### Calculated band gaps of crystals of space group P2/c

The following table contains calculated values of band gaps for 11 crystals of space group P2/c. The calculations were carried out in FLEUR with PBEsol. A different method, r2SCAN, had been used to relax the crystal structures before these calculations were made. It should be kept in mind that the mean atomic mass follows from the formula and is not a result of the calculations.

```
crystal  band gap (eV)  mean atomic mass (u)
LuTaO4           4.071                  70.0
ScNbO4           3.528                  33.6
AgAuTe4          0.000                 135.9
TaNbAs4          0.000                  95.6
NbGaO4           3.071                  37.8
NaAuTe4          0.440                 121.7
MnWO4            0.726                  50.5
NbInO4           3.201                  45.3
ZnWO4            2.845                  52.2
Hf2N2O           1.964                  80.2
Sc3InN4          1.028                  38.2
```

As a rule, crystals with a larger band gap are seen to have a lower mean atomic mass, although there are exceptions. Not all crystals follow the trend, as LuTaO4 and Sc3InN4 show. The band gap is larger for LuTaO4 (4.071 eV versus 1.028 eV), but the mean atomic mass of LuTaO4, 70.0 u, is higher than that of Sc3InN4, 38.2 u. The 7 crystals that contain oxygen have a mean band gap of 2.772 eV. For the others, a mean of 0.367 eV is found.